Calculated band gaps for crystals that contain sulfur

This table holds calculated band gaps for 9 crystals that contain sulfur. The method was HSE03, run in VASP. Structural relaxation was done first, with PBEsol, not with the method used for the values here. Unlike the other values, the mean atomic mass is simply worked out from the formula.

```
crystal,structure,mean atomic mass (u),band gap (eV)
BeSO4,I-4,17.5,8.702
SiS2,I-42d,30.7,3.824
MgSc2S4,spinel,34.6,2.384
LiInS2,P3m1,46.5,1.532
KMoS2,P-1,49.8,1.292
BaTiS3,R3m,56.3,0.646
Zn4TeSe2S,Pmm2,72.4,1.976
Zn4Te2SeS,Cm,78.5,1.216
HgS,zinc blende,116.3,0.246
```

The band gap ranges from 0.246 eV for HgS to 8.702 eV for BeSO4. Compare the band gap with the mean atomic mass. In most cases the crystal whose band gap is larger has the lower mean atomic mass. Zn4TeSe2S is an exception. Its band gap is larger than that of KMoS2 (1.976 eV against 1.292 eV). Yet its mean atomic mass is higher: 72.4 u against 49.8 u.